## Calculated volume per atom and density of crystals that contain boron

Listed: volume per atom and density of 16 crystals that contain boron, computed with PET-MAD-S 1.6 in UPET. No calculation was needed for the mean atomic mass, which follows directly from the formula.

| crystal | volume per atom (Å³) | density (g/cm³) | mean atomic mass (u) |
|---|---|---|---|
| Ir2B3 (C2/m) | 10.120 | 13.681 | 83.37 |
| GaBSbN (P3m1) | 15.193 | 5.910 | 54.08 |
| Al2Ga3In2BP8 (Pm) | 20.354 | 3.831 | 46.96 |
| MgB2 (P6/mmm) | 9.376 | 2.711 | 15.31 |
| B2BiAs (P-4m2) | 16.926 | 7.493 | 76.38 |
| Al2B3N5 (C2) | 7.505 | 3.461 | 15.64 |
| ScB2 (P6/mmm) | 10.047 | 3.668 | 22.19 |
| B2SbP (P-4m2) | 14.584 | 4.963 | 43.59 |
| BCl3 (P6_3/m) | 24.156 | 2.014 | 29.29 |
| InB5N6 (P31m) | 7.113 | 4.920 | 21.08 |
| SnBN2Cl (I-4m2) | 13.444 | 4.767 | 38.60 |
| GeB12C2 (Cm) | 8.061 | 3.109 | 15.09 |
| ScZn3B (Pm-3m) | 14.503 | 5.768 | 50.38 |
| GaBN2 (P3m1) | 8.593 | 5.244 | 27.14 |
| AgAuB4C4 (P2/m) | 11.517 | 5.711 | 39.61 |
| BSi2N (Pmm2) | 10.866 | 3.094 | 20.25 |

BCl3 has the largest volume per atom in the table, at 24.156 Å³. InB5N6 has the smallest, at 7.113 Å³. Where the mean atomic mass is higher, the volume per atom is usually larger as well. The trend is not followed by Ir2B3 and BCl3. The mean atomic mass of Ir2B3 is higher (83.37 u, against 29.29 u for BCl3), while the volume per atom of Ir2B3, at 10.120 Å³, is smaller than the 24.156 Å³ of BCl3.